Calculated estimated Vickers hardness, lattice parameter c and Debye temperature for crystals of space group P-42m that contain antimony

The table below lists the estimated Vickers hardness, lattice parameter c and Debye temperature of 8 crystals of space group P-42m that contain antimony. All values were calculated with PET-OMat-S in UPET 0.3.1.

| crystal | estimated Vickers hardness (GPa) | c (Å) | elastic Debye temperature (K) |
|---|---|---|---|
| Ga4SbAs2P | 5.65 | 5.808 | 313.12 |
| Al4SbAs2P | 5.50 | 5.798 | 368.66 |
| In4SbAs2P | 3.67 | 6.243 | 229.82 |
| B4SbAs2P | 16.32 | 4.865 | 626.51 |
| Al2GaInSb4 | 3.80 | 6.320 | 240.81 |
| Ga4Sb2AsP | 5.17 | 5.937 | 291.07 |
| In4Sb2AsP | 3.31 | 6.362 | 213.86 |
| In4SbAsP2 | 3.95 | 6.205 | 244.14 |

Of all the crystals in the table, In4Sb2AsP had the largest lattice parameter c (6.362 Å), and B4SbAs2P had the smallest lattice parameter c (4.865 Å). When the crystals were compared, those with a larger lattice parameter c mostly had a lower Debye temperature.

This did not hold for Al2GaInSb4 and In4SbAs2P. The lattice parameter c of Al2GaInSb4 was larger, 6.320 Å against 6.243 Å, yet its Debye temperature was higher, 240.81 K against 229.82 K. Averaged over the 4 crystals that contain indium, the lattice parameter c was 6.283 Å. For the other crystals it was 5.602 Å.